**Computed mean nearest-neighbour distance and surface energy across films that contain arsenic**

This section collects mean nearest-neighbour distance and surface energy for 11 films that contain arsenic. The values are results of MACE-MPA-0 calculations carried out with MACE 0.3.16.

```
crystal             crystal structure    film  mean nearest-neighbour distance (Å)  surface energy (J/m²)
FeAsS(010)                     P2_1/c  11.2 Å                                2.215                   1.06
Al2AsP(11-20)                     R3m   7.9 Å                                2.362                   0.70
Ga2AsP(100)                      C2/m  13.1 Å                                2.372                   0.71
TaAsP(010)                       C2/m   6.7 Å                                2.414                   1.59
GaAs(110)                 zinc blende  22.4 Å                                2.475                   0.57
Al3Ga2SbAs4(11-20)                R3m   8.1 Å                                2.475                   0.55
GaIn2As3(100)                    Imm2   8.4 Å                                2.544                   0.46
In2AsP(11-20)                     R3m   4.2 Å                                2.554                   0.43
MoAs2(100)                       C2/m  11.9 Å                                2.580                   1.38
InAs(110)                 zinc blende   4.3 Å                                2.617                   0.40
Cs4CdAsP(11-20)                   R3m   6.2 Å                                3.093                   0.10
```

Among these crystals, Cs4CdAsP(11-20) has the largest mean nearest-neighbour distance (3.093 Å), while FeAsS(010) has the smallest (2.215 Å). There is a general tendency for the mean nearest-neighbour distance to be smaller in crystals whose surface energy is higher. Against this trend, MoAs2(100) has a higher surface energy than GaAs(110) (1.38 J/m² versus 0.57 J/m²), and still the mean nearest-neighbour distance of MoAs2(100) is larger: 2.580 Å against 2.475 Å.